## Calculated volume per atom and minimum direct gap of crystals that contain antimony

The table below gathers 13 crystals that contain antimony and gives their volume per atom and minimum direct gap, all calculated with r2SCAN in VASP.

| crystal | structure | volume per atom (Å³) | minimum direct gap (eV) |
|---|---|---|---|
| In4SbAsP2 | Pmm2 | 28.622 | 0.156 |
| Ga3SbAs2 | I-4m2 | 24.726 | 0.424 |
| AlGaSbAs | Pmm2 | 25.942 | 0.660 |
| Bi3SbTe3Se3 | Cm | 32.757 | 0.700 |
| Al2BiSb | R3m | 30.978 | 0.789 |
| Cu3SbS4 | I-43m | 17.951 | 0.793 |
| B2SbAs | Pm | 15.925 | 0.944 |
| B3SbP2 | Imm2 | 13.517 | 0.981 |
| ScPtSb | half-Heusler | 21.402 | 1.043 |
| CuSbF4 | R-3m | 13.383 | 1.283 |
| Mg3SbN | Pm-3m | 16.346 | 1.323 |
| V2SbAsO8 | P1 | 12.010 | 1.603 |
| ZrCoSb | half-Heusler | 18.595 | 1.949 |

The volume per atom and the minimum direct gap tend to pull in opposite directions: where the volume per atom is larger, the minimum direct gap is usually smaller. ZrCoSb and B3SbP2 go against the tendency: ZrCoSb has the larger volume per atom of the two (18.595 Å³ against 13.517 Å³), while its minimum direct gap is larger (1.949 eV against 0.981 eV). Of all the crystals listed, Bi3SbTe3Se3 has the largest volume per atom, namely 32.757 Å³, and V2SbAsO8 the smallest, namely 12.010 Å³.